For 10 tellurium-doped crystals, the distance to the site's neighbours and change in volume per atom were calculated with Stillinger-Weber, using LAMMPS 22 Jul 2025, and are listed in the table.

| crystal | crystal structure | defect | mean distance to neighbours (Å) | change in volume (%) |
|---|---|---|---|---|
| ZnS | zinc blende | Te-doped, cell of 32 atoms | 2.58 | 3.088 |
| Zn3HgSe2S2 | Pmm2 | Te-doped, cell of 32 atoms | 2.60 | 2.252 |
| Zn2CdSe3 | P3m1 | Te-doped, cell of 24 atoms | 2.62 | 2.239 |
| CdZnS2 | P3m1 | Te-doped, cell of 36 atoms | 2.64 | 2.263 |
| ZnCdSe2 | P3m1 | Te-doped, cell of 32 atoms | 2.66 | 1.452 |
| CdHgS2 | P6_3mc | Te-doped, cell of 32 atoms | 2.70 | 1.962 |
| Cd6SeS5 | Cm | Te-doped, cell of 24 atoms | 2.71 | 2.784 |
| Cd4Se3S | P3m1 | Te-doped, cell of 32 atoms | 2.73 | 1.334 |
| CdHgSeS | P3m1 | Te-doped, cell of 36 atoms | 2.73 | 1.075 |
| HgS | zinc blende | Te-doped, cell of 32 atoms | 2.74 | 1.814 |

- Of all entries, Te-doped CdHgSeS shows the smallest change in volume per atom, 1.075 %, while Te-doped ZnS shows the largest, 3.088 %.
- As a rule, the change in volume per atom is smaller where the distance to the site's neighbours is larger, though the trend is not strict.
- One exception is Te-doped Cd6SeS5. Its distance to the site's neighbours of 2.71 Å is larger than the 2.62 Å of Te-doped Zn2CdSe3, but its change in volume per atom, 2.784 %, is larger than that of Te-doped Zn2CdSe3, 2.239 %.